Computed elastic constant C11 and bulk modulus across crystals that contain carbon

For 10 crystals that contain carbon, I calculated elastic constant C11 and bulk modulus with PET-OMat-S in UPET, and the table collects them. The column for mean atomic mass doesn't depend on the calculations at all, only on the formula.

| crystal | structure | mean atomic mass (u) | C11 (GPa) | bulk modulus (GPa) |
|---|---|---|---|---|
| CaAs2C | R-3m | 50.48 | 30.54 | 26.44 |
| Si3Ge5Sn3C | P3m1 | 67.96 | 110.20 | 61.04 |
| TiSnPbC | P3m1 | 96.45 | 107.50 | 64.81 |
| Zr4Al2CN | P-3m1 | 55.61 | 232.05 | 123.27 |
| Sc4CN3 | Pm-3m | 29.23 | 324.65 | 179.85 |
| Ti5TaSi2C4 | P-3m1 | 43.71 | 342.61 | 192.71 |
| TiMoC | I4_1md | 51.94 | 408.49 | 197.76 |
| TaNb4C5 | P-6m2 | 61.26 | 416.04 | 267.01 |
| TaVCN | P4/mmm | 64.48 | 471.18 | 282.79 |
| TaWC2 | P4/mmm | 97.20 | 547.11 | 339.70 |

- By and large, the bulk modulus is higher for crystals whose elastic constant C11 is higher.
- Si3Ge5Sn3C goes against this: its elastic constant C11 is higher than that of TiSnPbC (110.20 GPa against 107.50 GPa), yet its bulk modulus is lower, 61.04 GPa against 64.81 GPa.
- Mean elastic constant C11: 444.24 GPa for the 4 crystals that contain tantalum, 202.24 GPa for all the others.